For 15 crystals of space group Imm2, the table lists minimum direct gap and formation energy as calculated at the PBE level in SIESTA 5.4.2. Note on the table: the mean atomic mass is taken from the formula and is not a calculated quantity.

| crystal | minimum direct gap (eV) | formation energy (eV/atom) | mean atomic mass (u) |
|---|---|---|---|
| Si5Ge | 1.1 | 0.0105 | 36 |
| ZnCd4Te5 | 0.7 | -0.3863 | 115 |
| Ge2N2O | 2.8 | -0.4460 | 38 |
| Mg2Hg3Te4Se | 0.5 | -0.5094 | 124 |
| Al5SbP4 | 0.6 | -0.5209 | 38 |
| Si3Ge3N8 | 2.0 | -0.5263 | 30 |
| Pb3TeSeS | 0.5 | -0.5353 | 143 |
| Al5AsP4 | 1.4 | -0.6182 | 33 |
| Zn5TeSe3S | 1.1 | -0.6327 | 72 |
| Mg3Pb2SeS4 | 1.4 | -0.9841 | 69 |
| Zn4SnO5 | 0.2 | -1.4315 | 46 |
| Zn4CdO5 | 0.5 | -1.4820 | 45 |
| MgZn4O5 | 1.2 | -1.8181 | 37 |
| ZrTi2GeO8 | 1.3 | -2.7438 | 32 |
| ZrHfTi2O8 | 2.4 | -3.2803 | 41 |

There is no evident tendency linking mean atomic mass and formation energy among these entries. Mean formation energy: -1.8669 eV/atom for the 6 crystals that contain oxygen, -0.5225 eV/atom for the rest. I find the largest value of formation energy for Si5Ge, 0.0105 eV/atom, and the smallest for ZrHfTi2O8, -3.2803 eV/atom.